Calculated degree of spin polarisation near the Fermi level, maximum atomic spin moment and mean nearest-neighbour distance across crystals that contain cobalt

Calculations with PBEsol in Quantum ESPRESSO supply the degree of spin polarisation near the Fermi level, maximum atomic spin moment and mean nearest-neighbour distance of 16 crystals that contain cobalt, which the following table sets side by side. Unlike the other columns, the mean atomic mass needs no calculation beyond the formula itself.

| crystal | structure | degree of spin polarisation (%) | mean atomic mass (u) | max. spin moment of an atom (μB) | mean nearest-neighbour distance (Å) |
|---|---|---|---|---|---|
| FeCo2NiB2 | Fmm2 | 51 | 42.3 | 1.914 | 2.1033 |
| Co3As | Pm-3n | 80 | 62.9 | 1.438 | 2.3103 |
| CoRuSiGe | P2_1 | 22 | 65.2 | 0.743 | 2.3565 |
| CoNi2Cu3 | Cm | 73 | 61.2 | 1.691 | 2.3951 |
| CoNiCu | C2/m | 64 | 60.4 | 1.730 | 2.4049 |
| AlCoNi6 | P4/mmm | 62 | 54.8 | 1.898 | 2.4465 |
| Co3Ag | Pmmn | 73 | 71.2 | 1.817 | 2.4469 |
| CoNi | Fd-3m | 74 | 58.8 | 1.681 | 2.4469 |
| CoNiCu2 | R-3m | 51 | 61.2 | 1.707 | 2.4667 |
| GaCoCu2 | Heusler | 45 | 63.9 | 0.808 | 2.4685 |
| MnCoSb | half-Heusler | 96 | 78.5 | 3.007 | 2.4805 |
| CoCu2Ag | R3m | 59 | 73.5 | 1.770 | 2.5223 |
| Co2PtGe | Heusler | 61 | 96.4 | 1.278 | 2.5296 |
| FeCo2Pt | P4/mmm | 53 | 92.2 | 2.792 | 2.5642 |
| Co2Pd5Pt | Pm | 57 | 105.6 | 2.123 | 2.5983 |
| CoNiPt2 | Pmmm | 54 | 126.9 | 1.996 | 2.6125 |

Crystals with a higher mean atomic mass mostly have a larger mean nearest-neighbour distance as well. With a mean atomic mass of 65.2 u, CoRuSiGe outranks CoNi at 58.8 u. Its mean nearest-neighbour distance, however, comes out smaller: 2.3565 Å for CoRuSiGe against 2.4469 Å for CoNi.